# Table of change in volume per atom and distance to the site's neighbours for point defects in crystals that contain sulfur

Listed are 13 point defects in crystals that contain sulfur with their change in volume per atom and distance to the site's neighbours, as calculated in VASP 6.6.1 with LAK.

| crystal | crystal structure | defect | change in volume (%) | mean distance to neighbours (Å) |
|---|---|---|---|---|
| CdS | zinc blende | 12.5% I | 7.6 | 3.01 |
| Zr2CS | P6_3/mmc | 25% Hf | -1.3 | 2.30 |
| ZnHgSeS | Cm | 25% Au, −3% biaxial strain in the (10-10) plane | 1.9 | 2.57 |
| ScS | rock salt | 12.5% Se | 2.2 | 2.80 |
| Cd3SeS2 | P-3m1 | 25% Bi | 8.0 | 3.26 |
| Mg4TeS3 | P3m1 | Sb-doped, cell of 32 atoms | -0.2 | 2.75 |
| Cd4Se3S | P-43m | Br-doped, cell of 32 atoms | 2.8 | 2.97 |
| SnS2 | Fd-3m | 25% Mg | -0.5 | 2.60 |
| LaCuSO | Cmme | 25% Mg, +0.5% biaxial strain in the (110) plane | 2.2 | 2.43 |
| PdS | P4_2/m | 12.5% Au | 1.6 | 2.41 |
| MnCu2SnS4 | I-42m | 25% Br | 10.3 | 2.78 |
| ZnS | wurtzite | 25% Ga | 6.1 | 2.53 |
| Rb2S | antifluorite | 25% I | 11.2 | 3.75 |

In most pairs of crystals, the one with the larger change in volume per atom also had the larger distance to the site's neighbours. The comparison of LaCuSO with 25% Mg with Sb-doped Mg4TeS3 ran the other way. With 2.2 % against -0.2 %, LaCuSO with 25% Mg had the larger change in volume per atom, yet its distance to the site's neighbours of 2.43 Å was smaller than the 2.75 Å of Sb-doped Mg4TeS3. The 3 crystals that contain cadmium had a mean distance to the site's neighbours of 3.08 Å, the others one of 2.69 Å.